The table lists band gap, ionisation energy, electron affinity and surface energy relative to the bulk and H2 for 10 films that contain germanium, calculated with PBEsol in GPAW 26.7.0.

| crystal | crystal structure | film | band gap (eV) | ionisation energy (eV) | electron affinity (eV) | surface energy against bulk and H2 (J/m²) |
|---|---|---|---|---|---|---|
| GeSn(100) | Pmna | 8.6 Å, H-capped | 0.60 | 4.487 | 3.890 | 0.36 |
| SiGe3(100) | C2/m | 13.0 Å, H-capped | 0.65 | 4.467 | 3.813 | 0.32 |
| SiGeSn(100) | C2/m | 6.2 Å, H-capped | 0.88 | 4.707 | 3.823 | 0.43 |
| SiGe(0001) | R-3m | 12.8 Å, H-capped | 0.91 | 4.576 | 3.671 | 0.30 |
| Ge5Sn(11-20) | P3m1 | 6.2 Å, H-capped | 1.03 | 4.596 | 3.571 | 0.35 |
| Si2Ge3Sn(100) | Pmn2_1 | 8.1 Å, H-capped | 1.08 | 4.581 | 3.502 | 0.27 |
| SiGe2Sn(010) | Fmm2 | 4.9 Å, H-capped | 1.30 | 4.974 | 3.677 | 0.45 |
| SiGe2(100) | Imma | 5.9 Å, H-capped | 1.41 | 4.640 | 3.229 | 0.29 |
| SiGeSn2(11-20) | R3m | 4.2 Å, H-capped | 1.65 | 4.984 | 3.338 | 0.22 |
| Si3Ge(11-20) | P3m1 | 5.8 Å, H-capped | 2.07 | 5.127 | 3.058 | 0.22 |

Crystals with a higher surface energy relative to the bulk and H2 mostly have a larger electron affinity as well. Compare SiGe2Sn(010) and GeSn(100): surface energy relative to the bulk and H2 is 0.45 J/m² and 0.36 J/m², electron affinity is 3.677 eV and 3.890 eV. So SiGe2Sn(010) has the higher surface energy relative to the bulk and H2 but the smaller electron affinity.